### Results for crystals that contain gallium: band gaps

Calculations with LDA in SIESTA 5.4.2 gave the band gaps of 8 crystals that contain gallium. These values are collected in the table. The structures used here come from an earlier relaxation with PBE. The mean atomic mass was worked out from the formula. The calculations did not produce it.

```
crystal     structure  mean atomic mass (u)  band gap (eV)
GaInO3            R3c                 46.51          1.296
AlGaIn2N4      P222_1                 47.80          0.960
Ti2AlGa        P4/mmm                 48.11          0.000
Al2Ga3As5        Imm2                 63.77          0.628
AlGaTlP3         Imm2                 65.67          0.619
AlGaIn2As4        R3m                 78.25          0.000
Al4GaSb5          R3m                 78.65          0.470
AlGaIn2Sb4        R3m                101.67          0.000
```

Where the band gap is larger, the mean atomic mass is mostly lower. Check AlGaTlP3 and Ti2AlGa for yourself. AlGaTlP3 has the larger band gap (0.619 eV, against 0.000 eV for Ti2AlGa), yet its mean atomic mass (65.67 u) is higher than that of Ti2AlGa (48.11 u).